The table collects calculated effective hole mass and minimum direct gap for 6 single layers. The method was GLLB-SC, and the program GPAW 26.7.0. The geometries were not relaxed with the method used here but beforehand with r2SCAN.

```
crystal    hole mass (mₑ)  minimum direct gap (eV)
ZrBr2                 1.1                     1.17
ScGeBiTe4             0.5                     1.58
HgCl2                 1.5                     4.51
GeO                   2.5                     4.81
Ga4TeSeS2             0.2                     2.45
AlN                   2.0                     6.59
```

As a rule, though not always, the crystals whose effective hole mass is larger are also those whose minimum direct gap is larger. The tendency has exceptions. One is ZrBr2, which has a larger effective hole mass than Ga4TeSeS2 (1.1 mₑ against 0.2 mₑ) but a minimum direct gap of 1.17 eV, smaller than the 2.45 eV of Ga4TeSeS2. The largest minimum direct gap in the table belongs to AlN, at 6.59 eV, and the smallest to ZrBr2, at 1.17 eV.